**Change in volume per atom, distance to the site's neighbours and substitution energy of aluminium-doped crystals that contain phosphorus**

In the table below, 10 aluminium-doped crystals that contain phosphorus are listed together with their change in volume per atom, distance to the site's neighbours and substitution energy, which were calculated with PET-MAD-S 1.6 using UPET 0.3.1.

```
crystal     crystal structure                                                             defect  change in volume (%)  mean distance to neighbours (Å)  substitution energy (eV)
Nb2Cd3P4                P-43m                                         Al-doped, cell of 36 atoms                  -1.0                           2.3972                     -0.80
ZnGeAsP                   R3m                                         Al-doped, cell of 28 atoms                   0.7                           2.4031                     -0.59
Ga2AsP                     Cm  Al-doped, +2% biaxial strain in the (010) plane, cell of 32 atoms                   0.0                           2.4313                     -0.39
ZnSnAsP                  Pmm2                                         Al-doped, cell of 32 atoms                   0.5                           2.4391                     -0.34
Mg2CdAsP                 P3m1                                         Al-doped, cell of 30 atoms                  -0.8                           2.4659                     -0.58
Mg2SnPCl3              P4/mmm                                         Al-doped, cell of 28 atoms                  -3.3                           2.4983                     -1.22
Mg3AsP                   Pmm2                                         Al-doped, cell of 30 atoms                  -0.7                           2.4989                      0.13
Li4Zn4As3P              P-43m                                         Al-doped, cell of 24 atoms                   0.7                           2.5095                      0.24
Li4Zn4AsP3              P-43m                                         Al-doped, cell of 24 atoms                   0.4                           2.7587                      0.23
LiNi2P2                I4/mmm                                         Al-doped, cell of 25 atoms                   0.4                           2.8921                      1.84
```

For most entries, a larger distance to the site's neighbours is accompanied by a higher substitution energy. This does not hold for Al-doped Mg2SnPCl3 and Al-doped Ga2AsP. The distance to the site's neighbours of Al-doped Mg2SnPCl3 is larger (2.4983 Å against 2.4313 Å), but its substitution energy is lower (-1.22 eV against -0.39 eV).

For Al-doped Mg2SnPCl3 and Al-doped Mg3AsP, the distance to the site's neighbours is almost equal (2.4983 Å and 2.4989 Å), while the substitution energy is clearly not (-1.22 eV and 0.13 eV). Al-doped LiNi2P2 is found to have the largest distance to the site's neighbours in the table (2.8921 Å), while Al-doped Nb2Cd3P4 has the smallest (2.3972 Å). Taken together, the 3 crystals that contain lithium give a mean distance to the site's neighbours of 2.7201 Å, the remaining ones a mean of 2.4477 Å.